# Data set of formation energy and volume per atom for crystals that contain magnesium

For 14 crystals that contain magnesium, the table reports the formation energy and volume per atom. These are calculated values: SevenNet 0.13.0 was used with SevenNet-l3i5 throughout. The mean atomic mass needs no calculation. It is given by the formula of each crystal.

```
crystal	structure	formation energy (eV/atom)	volume per atom (Å³)	mean atomic mass (u)
Y4MgScIr2	R-3m	-0.391	22.74	101.2
Y4MgScFe2	R-3m	0.207	23.52	67.1
Mg3Ru2	P4_132	-0.108	16.87	55.0
MgScZn2	Heusler	-0.318	17.93	50.0
MgZnRh4O8	F-43m	-1.069	11.57	45.0
MgNi	CsCl type	-0.153	14.02	41.5
MgGeP2	Pna2_1	-0.328	22.64	39.7
MgZn7O8	Pm	-1.590	12.39	38.1
Mg3Cd2O5	I4/mmm	-1.906	11.54	37.8
MgZn2O3	I4/mmm	-1.768	10.03	33.8
MgZnO2	P-4m2	-2.023	12.33	30.4
MgZnSi2N4	P2_1	-1.022	10.71	25.2
Mg5ZnO6	C2/m	-2.470	9.74	23.6
Li2Mg	Cmcm	-0.045	20.50	12.7
```

As a general tendency, the volume per atom is larger where the formation energy is higher. Mg3Ru2 and Y4MgScIr2 go against this tendency. The formation energy of Mg3Ru2 (-0.108 eV/atom) is higher than that of Y4MgScIr2 (-0.391 eV/atom), yet its volume per atom (16.87 Å³) is smaller than the volume per atom of Y4MgScIr2 (22.74 Å³).

The same kind of exception appears for MgZnSi2N4 and MgZnO2. Although MgZnSi2N4 has the higher formation energy, with -1.022 eV/atom against -2.023 eV/atom, the volume per atom of MgZnSi2N4 is smaller, at 10.71 Å³ compared with 12.33 Å³ for MgZnO2. Of all crystals in the table, Y4MgScFe2 has the largest volume per atom (23.52 Å³) and Mg5ZnO6 the smallest (9.74 Å³). Averaged over the 3 crystals that contain scandium, the volume per atom is 21.40 Å³. For the remaining crystals the mean is 13.85 Å³.